We calculated ionisation energy, electron affinity and band gap for 6 sheets that contain chlorine. All values come from LDA calculations carried out in Quantum ESPRESSO 7.5. The geometries of the crystals come from an earlier relaxation with rev-vdW-DF2.

```
crystal           form  ionisation energy (eV)  electron affinity (eV)  band gap (eV)
CrCl3     single layer                    6.65                    5.13          1.520
ZnCl2         4 layers                    7.97                    4.01          3.955
CdSnCl4       2 layers                    7.01                    4.24          2.769
Ag2ReCl6      2 layers                    6.24                    5.89          0.346
PbHClO    single layer                    6.24                    2.98          3.263
MnCl2     single layer                    6.38                    5.07          1.313
```

The electron affinity ranges from 2.98 eV for PbHClO to 5.89 eV for Ag2ReCl6. On the whole, band gap and electron affinity move in opposite directions here: where the band gap is larger, the electron affinity is mostly smaller. A departure from this pattern is seen for CrCl3 and MnCl2. Their band gaps are 1.520 eV and 1.313 eV, so CrCl3 has the larger band gap, but the electron affinities are 5.13 eV and 5.07 eV, so the electron affinity of CrCl3 is larger.